Below are 10 crystals of four elements with their volumes per atom. The values come from calculations with PBEsol, run in GPAW. Mean atomic mass is fixed by the formula. It is not an output of the calculations.

\begin{tabular}{lrrr}
\hline
crystal & structure & volume per atom (Å³) & mean atomic mass (u) \\
\hline
LiMg2AlSe4 & I-42m & 24.67 & 49.80 \\
ZnSnAsP & I2\_12\_12\_1 & 23.58 & 72.50 \\
In2CuAgS4 & Ama2 & 22.35 & 66.16 \\
HfTiNb2Si8 & Amm2 & 14.84 & 53.07 \\
Ni3PtSiPb & P3m1 & 14.05 & 101.07 \\
TiTa3Al2C2 & P3m1 & 14.00 & 83.59 \\
Ca2ZrHfO6 & Fm-3m & 13.65 & 44.59 \\
Ti3Ga2Cu3B & Amm2 & 13.25 & 53.83 \\
Ga4NiCu4Pt & P4mm & 13.20 & 78.68 \\
TiRuPb2O6 & P4/mmm & 12.02 & 65.93 \\
\hline
\end{tabular}

The volume per atom is largest for LiMg2AlSe4 (24.67 Å³) and smallest for TiRuPb2O6 (12.02 Å³). Knowing the mean atomic mass does not help to predict the volume per atom in this set. The mean atomic mass of In2CuAgS4 is 66.16 u, that of TiRuPb2O6 is 65.93 u. These are almost equal. The volume per atom, however, is 22.35 Å³ for In2CuAgS4 and 12.02 Å³ for TiRuPb2O6.